Table: net spin moment per atom, density of states near the Fermi level and degree of spin polarisation near the Fermi level for crystals that contain oxygen

The table lists net spin moment per atom, density of states near the Fermi level and degree of spin polarisation near the Fermi level for 20 crystals that contain oxygen, calculated with PBEsol in GPAW 26.7.0. Before these calculations, each structure was relaxed with PBE. Do not count the mean atomic mass among the results. You can work it out from the formula.

```
crystal,structure,mean atomic mass (u),net moment per atom (μB),DOS within 0.2 eV of the Fermi level (states/eV per atom),degree of spin polarisation (%)
MnInO3,P6_3/mmc,44,0.78,0.2,22
TaFePb2O6,Pmm2,75,0.43,0.2,56
Y2MnCrO6,P-6m2,38,0.70,0.3,100
Sr2HfRuO6,I4/m,55,0.20,0.3,95
La2AlNiO6,R-3,46,0.10,0.3,100
Sr2ZrRuO6,P4/mmm,46,0.19,0.3,29
ZrFePb2O6,Fm-3m,66,0.20,0.4,100
Na2CoNiO4,P-3m1,28,0.13,0.4,81
Sr2RuSnO6,I4/m,49,0.20,0.5,99
Li2CoNiO4,P-3m1,24,0.13,0.5,83
VWO4,Cmmm,50,0.34,0.5,47
Sc2AlRuO6,R3,31,0.09,0.5,94
Ba2CaOsO6,Fm-3m,60,0.16,0.5,64
TiRuO4,Cmmm,35,0.19,0.6,36
LiNiO2,R-3m,24,0.25,0.6,100
La2CoSnO6,Fm-3m,55,0.29,0.6,81
FeO,rock salt,36,2.00,0.6,99
CaHfRu2O6,R32,52,0.14,0.7,25
ScTi2AlO6,P4/mmm,26,0.20,0.7,100
CaCoO2,P4/mmm,33,0.50,0.7,75
```

A similar degree of spin polarisation near the Fermi level does not mean a similar mean atomic mass. Sr2RuSnO6 and LiNiO2 show this. The degree of spin polarisation near the Fermi level is 99 % against 100 %, but the mean atomic mass is 49 u against 24 u. In this table, knowing the degree of spin polarisation near the Fermi level of a crystal tells you little about its mean atomic mass. The two are not clearly linked. Split the table in two. The 3 crystals that contain aluminium have a mean degree of spin polarisation near the Fermi level of 98 %. The others have a mean of 70 %.